The following table gives volume per atom and density of states near the Fermi level for 17 crystals that contain selenium, as calculated by SIESTA at the PBEsol level. The mean atomic mass listed for each crystal follows directly from its formula.

| crystal | structure | volume per atom (Å³) | DOS within 0.2 eV of the Fermi level (states/eV per atom) | mean atomic mass (u) |
|---|---|---|---|---|
| V2SeO2 | I4/mmm | 12.39 | 0.3 | 43 |
| KGaSeO | Pmm2 | 22.29 | 0.2 | 51 |
| CoHSe2 | Cmcm | 16.24 | 0.4 | 54 |
| Cd2Cu3Se2S3 | R3m | 21.50 | 0.6 | 67 |
| TiSe2 | P4_2/mnm | 22.36 | 0.2 | 69 |
| CoCuSe2 | P3m1 | 19.52 | 0.9 | 70 |
| CoNiSe3 | R-3 | 16.87 | 0.9 | 71 |
| Zr3Se | P6_322 | 23.05 | 0.7 | 88 |
| Mo4Se3 | R-3m | 17.19 | 0.6 | 89 |
| Zn2SnTeSe2 | Imm2 | 22.74 | 0.3 | 89 |
| ZnPd5Se | P4/mmm | 15.41 | 0.3 | 97 |
| Cd2SnSe3 | P-3m1 | 24.06 | 0.1 | 97 |
| SnSe | NiAs type | 27.30 | 0.2 | 99 |
| HfSnSe4 | Cmmm | 26.82 | 0.2 | 102 |
| Cd2SnTeSe2 | Imm2 | 25.36 | 0.2 | 105 |
| MgHg3Te3Se | P4/mmm | 25.95 | 0.4 | 136 |
| Hg2Sn2Te3Se | C2/m | 27.95 | 0.3 | 138 |

Volume per atom and mean atomic mass tend to rise together across the table. The tendency does not hold for TiSe2 compared with ZnPd5Se. Although TiSe2 has the larger volume per atom (22.36 Å³, against 15.41 Å³ for ZnPd5Se), its mean atomic mass of 69 u is lower than the 97 u of ZnPd5Se.

Likewise, KGaSeO (volume per atom 22.29 Å³, mean atomic mass 51 u) and CoNiSe3 (volume per atom 16.87 Å³, mean atomic mass 71 u) do not follow the tendency: KGaSeO has the larger volume per atom, but its mean atomic mass is lower. Among the crystals listed, volume per atom is largest for Hg2Sn2Te3Se and smallest for V2SeO2, with 27.95 Å³ and 12.39 Å³ respectively.